### Outward shift of the neighbours and maximum shift of a host atom across point defects in crystals that contain arsenic

Below are the outward shift of the neighbours and maximum shift of a host atom of 11 point defects in crystals that contain arsenic, each calculated with PBEsol using GPAW.

| crystal | crystal structure | defect | mean outward shift of neighbours (Å) | max. shift of a host atom (Å) |
|---|---|---|---|---|
| AlInAsP | Pm | P vacancy (site 1 of 3), cell of 23 atoms | −0.083 | 0.78 |
| AlIn2As3 | P3m1 | Al vacancy, cell of 23 atoms | −0.246 | 0.64 |
| Ga3Bi2As | Imm2 | Bi-on-Ga antisite (next to 2 As and 2 Bi), cell of 30 atoms | 0.291 | 0.41 |
| Cu6Hg3As4S12 | R3 | Hg-on-As antisite (site 2 of 2), cell of 25 atoms | 0.310 | 0.36 |
| Al3Ga4As7 | R3m | Ga vacancy (site 4 of 4), cell of 41 atoms | −0.257 | 0.30 |
| GaAlAs2 | P3m1 | Al-on-As antisite (site 5 of 6), cell of 36 atoms | 0.048 | 0.16 |
| FeAsCl | Pmn2_1 | Cl vacancy, cell of 23 atoms | 0.087 | 0.14 |
| Sr2AgPtAs2 | P-6m2 | Ag-on-As antisite (next to 3 Ag), cell of 24 atoms | 0.138 | 0.14 |
| Al3Ga5As8 | Cm | As-on-Ga antisite (site 1 of 5), cell of 32 atoms | 0.105 | 0.13 |
| BAsC2 | Pmm2 | C-on-B antisite, +1% biaxial strain in the (100) plane, cell of 32 atoms | −0.063 | 0.06 |
| AlGaIn2As4 | R3m | As-on-In antisite (site 1 of 2), cell of 32 atoms | −0.014 | 0.03 |

There is no evident trend connecting the maximum shift of a host atom with the outward shift of the neighbours in these data. Of all entries, the Hg-on-As antisite in Cu6Hg3As4S12 shows the largest outward shift of the neighbours, 0.310 Å. At the other end is the Ga vacancy in Al3Ga4As7, with −0.257 Å.